Each of the 11 films that contain aluminium in this table has its mean nearest-neighbour distance and surface energy from a CHGNet 0.3.0 calculation run in the chgnet package.

```json
[
  {"crystal": "TiAl4(001)", "crystal structure": "Immm", "film": "14.0 Å", "mean nearest-neighbour distance (Å)": 2.759, "surface energy (J/m²)": 0.7},
  {"crystal": "Al3Cu2(11-20)", "crystal structure": "P-3m1", "film": "8.2 Å", "mean nearest-neighbour distance (Å)": 2.513, "surface energy (J/m²)": 0.7},
  {"crystal": "Al3SbAs2(11-20)", "crystal structure": "P3m1", "film": "8.3 Å", "mean nearest-neighbour distance (Å)": 2.477, "surface energy (J/m²)": 0.4},
  {"crystal": "AlGa2As3(11-20)", "crystal structure": "P3m1", "film": "8.0 Å", "mean nearest-neighbour distance (Å)": 2.443, "surface energy (J/m²)": 0.3},
  {"crystal": "InAlN2(010)", "crystal structure": "Pmc2_1", "film": "5.8 Å", "mean nearest-neighbour distance (Å)": 1.947, "surface energy (J/m²)": 0.8},
  {"crystal": "YAlO3(11-20)", "crystal structure": "R-3c", "film": "5.3 Å", "mean nearest-neighbour distance (Å)": 1.928, "surface energy (J/m²)": 0.9},
  {"crystal": "NbAlO4(010)", "crystal structure": "Cmmm", "film": "12.9 Å", "mean nearest-neighbour distance (Å)": 1.922, "surface energy (J/m²)": 0.4},
  {"crystal": "GaAlN2(11-20)", "crystal structure": "R3m", "film": "9.4 Å", "mean nearest-neighbour distance (Å)": 1.874, "surface energy (J/m²)": 1.3},
  {"crystal": "GaAl3N4(010)", "crystal structure": "Cm", "film": "4.7 Å", "mean nearest-neighbour distance (Å)": 1.842, "surface energy (J/m²)": 1.5},
  {"crystal": "Al2O3(11-20)", "crystal structure": "R-3", "film": "4.8 Å", "mean nearest-neighbour distance (Å)": 1.751, "surface energy (J/m²)": 1.1},
  {"crystal": "AlBN2(11-20)", "crystal structure": "P3m1", "film": "8.6 Å", "mean nearest-neighbour distance (Å)": 1.589, "surface energy (J/m²)": 0.2}
]
```

Set against each other, the mean nearest-neighbour distances and surface energies of these crystals scatter without a clear pattern. No other crystal in the table reaches the mean nearest-neighbour distance of TiAl4(001), 2.759 Å, and none falls below that of AlBN2(11-20), 1.589 Å.